# Calculated volume per atom, density and band gap for crystals that contain fluorine

This page collects the calculated volume per atom, density and band gap of 6 crystals that contain fluorine, obtained with PBE in the unnamed code. Mean atomic masses come from the formulas, not from the calculations.

```
crystal  structure  volume per atom (Å³)  density (g/cm³)  band gap (eV)  mean atomic mass (u)
CaPb2F6       C2/m                  16.6            6.305           4.69                    63
PbF2          Pnma                  17.0            8.004           4.43                    82
Na4HF3        Pmmm                  13.2            2.354           4.10                    19
Zr2F3         R-3m                  17.5            4.551           0.00                    48
TiCl2F       P-6m2                  20.7            2.767           0.00                    34
SnF         P4/mmm                  21.8            5.237           0.00                    69
```

Crystals with a larger volume per atom mostly have a smaller band gap. CaPb2F6 goes against this: its volume per atom is larger than that of Na4HF3 (16.6 Å³ against 13.2 Å³), yet its band gap is larger (4.69 eV against 4.10 eV).